Electron affinity and minimum direct gap of films that contain silicon

The table lists the electron affinity and minimum direct gap of 6 films that contain silicon, all calculated with LDA in ABINIT.

```
crystal       crystal structure                              film  electron affinity (eV)  minimum direct gap (eV)
Si3Cl(111)                    –  9 Å, H-capped, Cl at the surface                    5.06                     1.37
Si3H(111)                     –   9 Å, H-capped, H at the surface                    3.99                     1.67
Si3F(111)                     –   9 Å, H-capped, F at the surface                    5.90                     1.20
SiC(10-10)               P6_3mc                  10.7 Å, H-capped                    2.62                     2.52
Si3Br(111)                    –  9 Å, H-capped, Br at the surface                    4.76                     1.34
Si2GeN4(010)             P2_1/m                             7.4 Å                    5.10                     0.99
```

On the whole, the electron affinity is smaller where the minimum direct gap is larger. A departure from this is found for Si3Cl(111) and Si3Br(111). Although the minimum direct gap of Si3Cl(111) is larger (1.37 eV versus 1.34 eV), its electron affinity is larger (5.06 eV versus 4.76 eV). Of the crystals in the table, SiC(10-10) has the largest minimum direct gap, at 2.52 eV, and Si2GeN4(010) the smallest, at 0.99 eV.